**Crystals of space group P3m1 that contain sulfur and their minimum direct gaps**

Below you'll find 18 crystals of space group P3m1 that contain sulfur with their minimum direct gaps. These are calculated values. The method was PBE+D3(BJ), run in VASP. The mean atomic mass was not calculated. It is read off from the formula of each crystal. One limit applies to the whole list. The calculations do not show whether the crystals can be made, and some are only on paper.

<table>
<tr><th>crystal</th><th>mean atomic mass (u)</th><th>minimum direct gap (eV)</th></tr>
<tr><td>Zr3SeS5</td><td>57.0</td><td>1.003</td></tr>
<tr><td>CdHgS2</td><td>94.3</td><td>0.244</td></tr>
<tr><td>Al4SeS3</td><td>35.4</td><td>2.364</td></tr>
<tr><td>WMo3Se7S</td><td>88.0</td><td>0.958</td></tr>
<tr><td>Mo4Te2Se3S3</td><td>81.0</td><td>0.645</td></tr>
<tr><td>TiSn3Se3S5</td><td>66.8</td><td>0.286</td></tr>
<tr><td>HfGeSn3Se5S5</td><td>77.5</td><td>0.414</td></tr>
<tr><td>Sn3Se2S4</td><td>71.4</td><td>1.158</td></tr>
<tr><td>GeSn2Se3S3</td><td>71.5</td><td>0.634</td></tr>
<tr><td>Zr4SeS7</td><td>55.7</td><td>0.994</td></tr>
<tr><td>Cd2SeS</td><td>84.0</td><td>0.750</td></tr>
<tr><td>HfSn3SeS7</td><td>69.8</td><td>1.216</td></tr>
<tr><td>Ga3InSeS3</td><td>62.4</td><td>1.109</td></tr>
<tr><td>Mo3SnSe2S6</td><td>63.1</td><td>0.779</td></tr>
<tr><td>Zr4HfSe5S5</td><td>73.2</td><td>0.707</td></tr>
<tr><td>LiScS2</td><td>29.0</td><td>1.485</td></tr>
<tr><td>CdPbSeS</td><td>107.7</td><td>0.322</td></tr>
<tr><td>AlGaIn2Se3S</td><td>74.4</td><td>0.638</td></tr>
</table>

Al4SeS3 has the largest minimum direct gap in the table, at 2.364 eV. CdHgS2 has the smallest, at 0.244 eV. Minimum direct gap and mean atomic mass mostly move in opposite directions. Where the minimum direct gap is larger, the mean atomic mass is usually lower. Against this, WMo3Se7S has a larger minimum direct gap than TiSn3Se3S5 (0.958 eV against 0.286 eV). Its mean atomic mass, 88.0 u, is higher than that of TiSn3Se3S5, 66.8 u. Averaged over the 3 crystals that contain cadmium, the minimum direct gap is 0.439 eV. For the rest it is 0.959 eV.